For 8 cadmium vacancies in crystals that contain sulfur, the defect formation energy, maximum shift of a host atom and outward shift of the neighbours listed here were obtained from calculations with MACE-MPA-0+D3(BJ), carried out in MACE.

\begin{tabular}{lrrrrr}
\hline
crystal & crystal structure & defect & defect formation energy (eV) & max. shift of a host atom (Å) & mean outward shift of neighbours (Å) \\
\hline
MnCd4S5 & R3m & Cd vacancy (site 4 of 4), cell of 29 atoms & 2.86 & 0.256 & -0.18 \\
ZnCd3S4 & P3m1 & Cd vacancy (site 2 of 3), cell of 31 atoms & 3.09 & 0.243 & -0.24 \\
CdS & zinc blende & Cd vacancy, cell of 31 atoms & 2.69 & 0.252 & -0.25 \\
Cd6TeS5 & P3m1 & Cd vacancy (site 3 of 6), cell of 35 atoms & 3.03 & 0.289 & -0.20 \\
Zn3CdSe2S2 & P3m1 & Cd vacancy, cell of 31 atoms & 2.85 & 0.282 & -0.26 \\
ZnCd5Se5S & Pm & Cd vacancy (site 5 of 5), cell of 23 atoms & 2.34 & 0.315 & -0.22 \\
Cd3Se2S & Cm & Cd vacancy (site 4 of 6), cell of 35 atoms & 2.19 & 0.314 & -0.26 \\
Zn3Cd3TeSe3S2 & P31m & Cd vacancy, cell of 35 atoms & 2.07 & 0.416 & -0.27 \\
\hline
\end{tabular}

The values of maximum shift of a host atom lie between 0.243 Å, found for the Cd vacancy in ZnCd3S4, and 0.416 Å, found for the Cd vacancy in Zn3Cd3TeSe3S2. Crystals with a larger maximum shift of a host atom tend, on the whole, to have a lower defect formation energy. Compare the Cd vacancy in Cd6TeS5 and the Cd vacancy in CdS: the maximum shift of a host atom is larger for the Cd vacancy in Cd6TeS5 (0.289 Å against 0.252 Å), whereas the defect formation energy of the Cd vacancy in Cd6TeS5 is higher (3.03 eV against 2.69 eV). This does not follow the tendency. Taking separately the 4 crystals that contain selenium, one obtains a mean maximum shift of a host atom of 0.332 Å. The remaining crystals give 0.260 Å.